Below are the calculated formation energy and density of states near the Fermi level of 9 crystals that contain niobium. The calculations used r2SCAN as implemented in GPAW. The mean atomic mass depends only on the formula of a crystal and is therefore not part of the calculated results.

```json
[
  {"crystal": "KSrNbBiO6 (F-43m)", "mean atomic mass (u)": 52.5, "formation energy (eV/atom)": -2.311, "DOS within 0.2 eV of the Fermi level (states/eV per atom)": 0.169},
  {"crystal": "HfTaNb2N4 (P3m1)", "mean atomic mass (u)": 75.2, "formation energy (eV/atom)": -1.368, "DOS within 0.2 eV of the Fermi level (states/eV per atom)": 0.259},
  {"crystal": "Ta2Nb3C5 (Immm)", "mean atomic mass (u)": 70.1, "formation energy (eV/atom)": -0.720, "DOS within 0.2 eV of the Fermi level (states/eV per atom)": 0.328},
  {"crystal": "KScNb2O6 (Amm2)", "mean atomic mass (u)": 36.6, "formation energy (eV/atom)": -2.793, "DOS within 0.2 eV of the Fermi level (states/eV per atom)": 0.328},
  {"crystal": "NbCr2MoN2 (P4mm)", "mean atomic mass (u)": 53.5, "formation energy (eV/atom)": -0.524, "DOS within 0.2 eV of the Fermi level (states/eV per atom)": 0.385},
  {"crystal": "Nb4CN2 (I4/mmm)", "mean atomic mass (u)": 58.8, "formation energy (eV/atom)": -0.992, "DOS within 0.2 eV of the Fermi level (states/eV per atom)": 0.436},
  {"crystal": "Ta2Nb3As5 (C2/m)", "mean atomic mass (u)": 101.5, "formation energy (eV/atom)": -0.331, "DOS within 0.2 eV of the Fermi level (states/eV per atom)": 0.551},
  {"crystal": "Nb2Cu3 (I4/mmm)", "mean atomic mass (u)": 75.3, "formation energy (eV/atom)": 0.154, "DOS within 0.2 eV of the Fermi level (states/eV per atom)": 0.608},
  {"crystal": "HfNb2 (cubic Laves)", "mean atomic mass (u)": 121.4, "formation energy (eV/atom)": 0.049, "DOS within 0.2 eV of the Fermi level (states/eV per atom)": 1.860}
]
```

Of all the entries, HfNb2 reaches the highest density of states near the Fermi level and KSrNbBiO6 the lowest, with 1.860 states/eV per atom and 0.169 states/eV per atom respectively. As a rule, though not without exceptions, the density of states near the Fermi level is higher for crystals whose formation energy is higher. A departure from this pattern is seen for HfTaNb2N4 and KScNb2O6. Their formation energies are -1.368 eV/atom and -2.793 eV/atom, so HfTaNb2N4 has the higher formation energy, but the densities of states near the Fermi level are 0.259 states/eV per atom and 0.328 states/eV per atom, so the density of states near the Fermi level of HfTaNb2N4 is lower. It should be kept in mind that these calculations say nothing about whether each crystal can actually be made. Some of them are known only on paper.